The table below lists the density and longitudinal speed of sound of 9 crystals of four elements, all calculated with Stillinger-Weber in LAMMPS.

```
crystal	structure	density (g/cm³)	longitudinal speed of sound (km/s)
ZnCdHg2S4	P-42m	6.2	4.099
Zn3CdTe3Se	Pmm2	5.7	3.877
Zn4Te2SeS	P1	5.2	4.902
Zn3Hg3Se5S	P3m1	6.8	3.749
ZnCd2HgTe4	Cm	6.4	3.304
Cd2Hg3Te4Se	Imm2	7.2	3.038
CdHgSeS	P3m1	6.7	3.782
Hg6TeSeS4	P3m1	7.9	3.291
ZnCdHgS3	Cm	5.7	4.267
```

A higher longitudinal speed of sound tends to go with a lower density, although not in every case. Comparing ZnCdHg2S4 and Zn3CdTe3Se shows an exception. The longitudinal speed of sound is higher for ZnCdHg2S4 (4.099 km/s) than for Zn3CdTe3Se (3.877 km/s). The density, however, is higher for ZnCdHg2S4 (6.2 g/cm³) than for Zn3CdTe3Se (5.7 g/cm³). ZnCd2HgTe4 and Hg6TeSeS4 have almost the same longitudinal speed of sound (3.304 km/s and 3.291 km/s), but their density differs clearly: 6.4 g/cm³ against 7.9 g/cm³.